**Effective electron mass and band gap computed for crystals of four elements**

Below are effective electron mass and band gap of 13 crystals of four elements. All values were calculated in CP2K with PBE. Before these calculations, each structure was relaxed with rev-vdW-DF2.

| crystal | structure | electron mass (mₑ) | band gap (eV) |
|---|---|---|---|
| ZnCdGe2O4 | Cm | 0.38 | 1.1 |
| HgWSeO6 | P-42_1m | 1.11 | 2.2 |
| LaAgNCl | R3m | 0.36 | 1.6 |
| WMo2Se2S4 | P3m1 | 0.63 | 0.6 |
| Ge4TeSe2S | Cm | 0.23 | 0.6 |
| PtSnP2Se6 | C2 | 0.54 | 0.6 |
| Ba2TaBiO6 | Pmm2 | 1.09 | 1.8 |
| TaInPb2O6 | Pmm2 | 0.38 | 2.5 |
| WMo3Se4S4 | Pm | 0.67 | 0.8 |
| Ge2BiSbS5 | P3m1 | 0.24 | 0.5 |
| InPb2PO6 | Pmm2 | 0.29 | 1.1 |
| NbInPb2O6 | Pmm2 | 0.45 | 2.3 |
| WMo3Te6S2 | Imm2 | 0.49 | 0.5 |

At 1.11 mₑ, the effective electron mass of HgWSeO6 is the largest effective electron mass in the table. At 0.23 mₑ, that of Ge4TeSe2S is the smallest effective electron mass. Across the table, band gap and effective electron mass vary without a clear relation. Mean effective electron mass: 0.28 mₑ for the 3 crystals that contain germanium, 0.60 mₑ for the rest.